Results for crystals of three elements: density, formation energy, refractive index and static permittivity

We calculated the density, formation energy, refractive index and static permittivity of 6 crystals of three elements with r2SCAN, using the unnamed plane-wave code, and collect the values below.

| crystal | density (g/cm³) | formation energy (eV/atom) | long-wavelength refractive index | static relative permittivity |
|---|---|---|---|---|
| NaBF4 (Cmcm) | 2.618 | -3.1778 | 1.325 | 4 |
| Be5CdTe6 (P31m) | 5.228 | -0.4543 | 2.647 | 9 |
| Ca2CdO3 (P-3m1) | 4.941 | -2.5751 | 1.998 | 15 |
| Si7SnC8 (P3m1) | 3.880 | -0.1385 | 2.636 | 10 |
| MgZnF4 (I4_1md) | 4.097 | -3.2102 | 1.474 | 6 |
| LuYO3 (C2/m) | 7.901 | -3.8081 | 2.041 | 21 |

As the density grows, the static permittivity tends to grow with it, though not in every case. Compare Be5CdTe6 and Ca2CdO3: the density is 5.228 g/cm³ for Be5CdTe6 and 4.941 g/cm³ for Ca2CdO3, while the static permittivity is 9 and 15. Against the tendency, the static permittivity of Be5CdTe6 is lower.